Table of Poisson's ratio, elastic constant C44 and shear modulus for crystals that contain hafnium

The Poisson's ratio, elastic constant C44 and shear modulus shown here for 16 crystals that contain hafnium are calculated values. The unnamed code was used, with r2SCAN as the method.

```
crystal	structure	Poisson's ratio	C44 (GPa)	shear modulus (GPa)
HfO2	P4_2/nmc	0.36	18	64.3
HfZn3Ga3	R-3m	0.25	38	51.7
Hf3N4	I-43d	0.40	54	32.0
Hf5Se4	I4/m	0.27	70	50.8
KLaHf2O6	Fm-3m	0.26	82	102.8
HfMnIrGe	F-43m	0.32	85	91.1
HfNiRuSi2	I-4m2	0.29	97	100.2
HfTiCO	P4/mmm	0.24	118	156.4
ZrHf3N4	P-6m2	0.24	128	170.1
Hf3Al2WC2	P3m1	0.20	131	121.4
ZrHf2TiN4	I-4m2	0.24	139	171.0
HfTi2TaN4	I-4m2	0.25	140	180.3
ZrHfTi2N4	I-4m2	0.24	145	172.4
HfTi3C4	P4/mmm	0.20	184	190.0
HfNbC2	I4_1/amd	0.20	189	211.0
Hf2NbCN2	P-3m1	0.23	212	184.4
```

In general, the elastic constant C44 is higher where the shear modulus is higher. An exception is found for HfO2 and Hf3N4: the shear modulus of HfO2 is higher (64.3 GPa against 32.0 GPa), yet its elastic constant C44 is lower (18 GPa against 54 GPa). Among the listed crystals, 5 contain titanium. Their mean shear modulus is 174.0 GPa, against 107.3 GPa for the others.